Computed elastic constant C11, formation energy, volume per atom and density of selected crystals of three elements

The table below lists the elastic constant C11, formation energy, volume per atom and density of 10 crystals of three elements, calculated with PBEsol in SIESTA 5.4.2.

```
crystal                    C11 (GPa)  formation energy (eV/atom)  volume per atom (Å³)  density (g/cm³)
AgAu2Sn (P4/mmm)              131.38                     -0.0838                18.849           13.666
Lu3TlC (Pm-3m)                212.85                     -0.5652                20.967           11.742
NiPdBi2 (P-3m1)               134.36                     -0.0720                20.858           11.605
Ti3TaC4 (Pm-3m)               623.48                     -0.9642                10.233            7.558
Cd2TeS (I-42d)                 68.20                     -0.4660                28.731            5.556
MgZnO2 (P3m1)                 201.90                     -2.1392                11.921            4.237
NaAgF3 (cubic perovskite)     118.54                     -1.7286                15.841            3.938
Na3AsSe4 (I-43m)               37.59                     -0.7237                24.643            3.873
K2PdF6 (Fm-3m)                 35.55                     -2.2525                15.268            3.608
NaO3F (P2_13)                  44.16                     -0.6756                11.572            2.583
```

As the density becomes higher, the elastic constant C11 mostly becomes higher too, with some exceptions. The trend does not hold everywhere. Compare AgAu2Sn and Ti3TaC4, with a density of 13.666 g/cm³ and 7.558 g/cm³ respectively. Although AgAu2Sn has the higher density, its elastic constant C11 of 131.38 GPa is lower than the 623.48 GPa found for Ti3TaC4.